**Density, minimum optical phonon frequency and band gap of crystals of space group P-4m2**

For 9 crystals of space group P-4m2 we compute the density, minimum optical phonon frequency and band gap with PBE+D3, using CP2K 2026.2, and collect the results in the table below.

| crystal | density (g/cm³) | min. optical phonon at Γ (cm⁻¹) | band gap (eV) |
|---|---|---|---|
| GePbC2 | 8.39 | 140.37 | 1.13 |
| CdSnN2 | 6.67 | 94.95 | 0.00 |
| AlGaBi2 | 6.54 | -95.05 | 0.00 |
| In2SbAs | 5.45 | 41.43 | 0.00 |
| GaIn3Sb2As2 | 5.41 | -99.85 | 0.00 |
| SiGeSn2 | 4.88 | 56.06 | 0.00 |
| GaAlSb2 | 4.76 | -50.87 | 0.41 |
| GaAlAs2 | 4.39 | -95.30 | 0.94 |
| GaAlP2 | 3.20 | -111.41 | 1.64 |

The density spans a range from 3.20 g/cm³ for GaAlP2 to 8.39 g/cm³ for GePbC2. As a rule, though not without exception, the crystals with the higher minimum optical phonon frequency also show the higher density.

One exception concerns SiGeSn2 and AlGaBi2: SiGeSn2 has the higher minimum optical phonon frequency, 56.06 cm⁻¹ compared with -95.05 cm⁻¹, but its density, 4.88 g/cm³, is lower than the 6.54 g/cm³ of AlGaBi2. GaAlSb2 and GaIn3Sb2As2 form a further exception. GaAlSb2 has the higher minimum optical phonon frequency (-50.87 cm⁻¹ against -99.85 cm⁻¹), but its density of 4.76 g/cm³ is lower than the 5.41 g/cm³ of GaIn3Sb2As2. A mean density of 4.86 g/cm³ characterizes the 5 crystals that contain gallium, compared with 6.35 g/cm³ for the others. A minus sign in front of a phonon frequency marks it as imaginary. The structure that yields it does not remain stable in this form.